## Mean nearest-neighbour distance, work function and surface energy of films with (100) faces

The table below covers 16 films with (100) faces and gives the mean nearest-neighbour distance, work function and surface energy of each. PBEsol calculations in GPAW 26.7.0 supply every value.

\begin{tabular}{lrrrrr}
\hline
crystal & crystal structure & film & mean nearest-neighbour distance (Å) & work function (eV) & surface energy (J/m²) \\
\hline
CuSe2(100) & Pnnm & 12.4 Å & 2.386 & 5.02 & 0.5 \\
Si5Ge2C3(100) & C2 & 3.8 Å & 1.967 & 4.91 & 1.6 \\
NiPtSiGe(100) & Pmn2\_1 & 3.6 Å & 2.366 & 4.87 & 1.4 \\
TaNbAsP(100) & Imm2 & 6.7 Å & 2.472 & 4.81 & 2.6 \\
CuSbS2(100) & Pmn2\_1 & 7.7 Å & 2.368 & 4.55 & 0.2 \\
CuSnO2(100) & P4/nmm & 3.8 Å & 2.000 & 4.47 & 0.4 \\
AlGa2Bi3(100) & I-4m2 & 6.7 Å & 2.739 & 4.43 & 0.5 \\
Al2Cu(100) & I4/mcm & 12.0 Å & 2.497 & 4.41 & 1.5 \\
ZrTa2Ga9(100) & C2/m & 20.7 Å & 2.658 & 4.29 & 1.4 \\
HfTiSi2(100) & Pmn2\_1 & 3.7 Å & 2.515 & 4.21 & 2.2 \\
InBi(100) & P4/nmm & 14.7 Å & 3.088 & 4.13 & 0.5 \\
LaAl3Au(100) & I4mm & 8.7 Å & 2.694 & 4.08 & 1.4 \\
HfSi2(100) & Fddd & 3.8 Å & 2.520 & 3.75 & 2.1 \\
NaAlSi(100) & P4/nmm & 12.3 Å & 2.703 & 3.41 & 0.7 \\
Ca2ZnN2(100) & I4/mmm & 8.9 Å & 2.009 & 3.34 & 1.4 \\
KZnBi(100) & P4/nmm & 11.8 Å & 2.989 & 3.11 & 0.3 \\
\hline
\end{tabular}

The surface energy ranges from 0.2 J/m² for CuSbS2(100) to 2.6 J/m² for TaNbAsP(100). The mean nearest-neighbour distance and the surface energy show no clear relation in this table. The 3 crystals that contain bismuth have a mean surface energy of 0.4 J/m². The others average 1.3 J/m².